This table gives 13 point defects in crystals that contain silicon with their change in volume per atom, distance to the site's neighbours and gap between filled and empty levels, calculated in the unnamed code with HSE06.

```json
[
  {"crystal": "Ca2SiO4", "crystal structure": "I4/mmm", "defect": "2.78% Se", "change in volume (%)": 4.7, "mean distance to neighbours (Å)": 2.214, "gap between filled and empty levels (eV)": 5.182},
  {"crystal": "CaSiO3", "crystal structure": "cubic perovskite", "defect": "S-doped, cell of 40 atoms", "change in volume (%)": 4.6, "mean distance to neighbours (Å)": 2.095, "gap between filled and empty levels (eV)": 4.320},
  {"crystal": "ZnSiN2", "crystal structure": "Pna2_1", "defect": "Sn-doped, cell of 32 atoms", "change in volume (%)": 3.5, "mean distance to neighbours (Å)": 2.006, "gap between filled and empty levels (eV)": 4.280},
  {"crystal": "SiC2N4", "crystal structure": "Pn-3m", "defect": "Ge-doped, cell of 56 atoms", "change in volume (%)": -0.1, "mean distance to neighbours (Å)": 1.617, "gap between filled and empty levels (eV)": 4.060},
  {"crystal": "Si2CN4", "crystal structure": "Aea2", "defect": "Sn-doped, cell of 28 atoms", "change in volume (%)": -2.5, "mean distance to neighbours (Å)": 1.867, "gap between filled and empty levels (eV)": 3.283},
  {"crystal": "Si2N2O", "crystal structure": "Cmc2_1", "defect": "Mo-doped, cell of 60 atoms", "change in volume (%)": 1.5, "mean distance to neighbours (Å)": 1.930, "gap between filled and empty levels (eV)": 3.058},
  {"crystal": "In2Si2O7", "crystal structure": "C2/m", "defect": "Ti-doped, cell of 44 atoms", "change in volume (%)": -1.1, "mean distance to neighbours (Å)": 2.084, "gap between filled and empty levels (eV)": 2.158},
  {"crystal": "ZnCu2SiSe4", "crystal structure": "Pmn2_1", "defect": "12.5% Cd", "change in volume (%)": 0.7, "mean distance to neighbours (Å)": 2.641, "gap between filled and empty levels (eV)": 1.668},
  {"crystal": "Ag2SiTe3", "crystal structure": "Cmc2_1", "defect": "Au-doped, cell of 36 atoms", "change in volume (%)": -0.4, "mean distance to neighbours (Å)": 2.756, "gap between filled and empty levels (eV)": 1.185},
  {"crystal": "CdSiP2", "crystal structure": "I-42d", "defect": "Pt-doped, cell of 40 atoms", "change in volume (%)": -1.7, "mean distance to neighbours (Å)": 2.363, "gap between filled and empty levels (eV)": 1.150},
  {"crystal": "AlSiP3", "crystal structure": "Pnma", "defect": "As-doped, cell of 40 atoms", "change in volume (%)": 0.5, "mean distance to neighbours (Å)": 2.348, "gap between filled and empty levels (eV)": 0.823},
  {"crystal": "SiC", "crystal structure": "P6_3mc", "defect": "25% As", "change in volume (%)": 17.9, "mean distance to neighbours (Å)": 2.319, "gap between filled and empty levels (eV)": 0.000},
  {"crystal": "Ca3SiO", "crystal structure": "Imma", "defect": "Bi-doped, cell of 40 atoms", "change in volume (%)": 0.9, "mean distance to neighbours (Å)": 3.421, "gap between filled and empty levels (eV)": 0.000}
]
```

The 4 crystals that contain nitrogen have a mean gap between filled and empty levels of 3.670 eV, the rest 1.832 eV. On the whole, distance to the site's neighbours runs against gap between filled and empty levels: the larger the gap between filled and empty levels, the smaller the distance to the site's neighbours, with exceptions. One exception: the gap between filled and empty levels of Ca2SiO4 with 2.78% Se is larger than that of Sn-doped Si2CN4, 5.182 eV against 3.283 eV, yet its distance to the site's neighbours, 2.214 Å, is larger than 1.867 Å.